## Band gap and lattice parameter a for a set of crystals of space group Cmmm that contain magnesium

The table below lists the band gap and lattice parameter a of 6 crystals of space group Cmmm that contain magnesium, calculated with LDA in GPAW. The mean atomic mass needs no calculation of this kind, since it follows from the formula of each crystal.

```
crystal,band gap (eV),a (Å),mean atomic mass (u)
Mg6ZnCdSe8,0.2,7.6300,60
Mg6ZnCdS8,0.8,7.2694,36
MgZnO2,2.1,7.6185,30
Mg6ZnCdO8,2.0,6.0110,28
MgZnF4,4.8,6.4745,28
Li5Mg3,0.0,6.6998,13
```

The lattice parameter a ranges from 6.0110 Å for Mg6ZnCdO8 to 7.6300 Å for Mg6ZnCdSe8. There is a general tendency for the mean atomic mass and the lattice parameter a to rise together, though not in every case. Compare Mg6ZnCdO8 and Li5Mg3: the mean atomic mass is higher for Mg6ZnCdO8 (28 u, against 13 u), but the lattice parameter a is smaller (6.0110 Å, against 6.6998 Å). The lattice parameter a rises steadily along the series Mg6ZnCdO8 6.0110 Å, Mg6ZnCdS8 7.2694 Å, Mg6ZnCdSe8 7.6300 Å, in which one element descends its group of the periodic table. Measured band gaps are usually larger than those calculated with LDA.